### Computed substitution energy, distance to the site's neighbours and change in volume per atom for a set of gallium-doped crystals that contain oxygen

This data set lists the substitution energy, distance to the site's neighbours and change in volume per atom of 9 gallium-doped crystals that contain oxygen, all calculated with MACE-MPA-0 in MACE 0.3.16.

<table>
<tr><th>crystal</th><th>crystal structure</th><th>defect</th><th>substitution energy (eV)</th><th>mean distance to neighbours (Å)</th><th>change in volume (%)</th></tr>
<tr><td>Ba2TiSnO6</td><td>Fm-3m</td><td>Ga-doped, cell of 40 atoms</td><td>0.70</td><td>2.08</td><td>−1.074</td></tr>
<tr><td>HfGeO4</td><td>Cmmm</td><td>Ga-doped, −0.8% biaxial strain in the (010) plane, cell of 24 atoms</td><td>0.61</td><td>2.00</td><td>0.718</td></tr>
<tr><td>ZrHfSi2O8</td><td>I-4</td><td>Ga-doped, cell of 24 atoms</td><td>4.30</td><td>1.87</td><td>3.307</td></tr>
<tr><td>HfSn3O8</td><td>P2/m</td><td>Ga-doped, cell of 24 atoms</td><td>1.14</td><td>2.02</td><td>−1.841</td></tr>
<tr><td>Y2Si2O7</td><td>C2/m</td><td>Ga-doped, cell of 33 atoms</td><td>4.37</td><td>1.84</td><td>2.540</td></tr>
<tr><td>ZnSnO3</td><td>R-3</td><td>Ga-doped, cell of 40 atoms</td><td>−0.52</td><td>2.08</td><td>−0.388</td></tr>
<tr><td>Mg3Al2O6</td><td>R3m</td><td>Ga-doped, cell of 44 atoms</td><td>2.71</td><td>1.92</td><td>0.757</td></tr>
<tr><td>Ba2LaTaCu2O8</td><td>P4/mmm</td><td>Ga-doped, cell of 28 atoms</td><td>−2.56</td><td>1.97</td><td>0.506</td></tr>
<tr><td>Li2Al3AgO6</td><td>C2/m</td><td>Ga-doped, cell of 36 atoms</td><td>2.92</td><td>2.02</td><td>0.909</td></tr>
</table>

As a rule, though not without exceptions, the crystals whose distance to the site's neighbours is larger are those whose change in volume per atom is smaller. Set against Ga-doped Ba2LaTaCu2O8, Ga-doped Li2Al3AgO6 breaks the pattern: with 2.02 Å its distance to the site's neighbours is larger than the 1.97 Å of Ga-doped Ba2LaTaCu2O8, but with 0.909 % its change in volume per atom is larger than the 0.506 % of Ga-doped Ba2LaTaCu2O8. For the 3 crystals that contain tin, the mean distance to the site's neighbours comes to 2.06 Å, against 1.94 Å for the other entries.

Defect energies in this data set are for neutral defects, with atoms exchanged with the pure elements.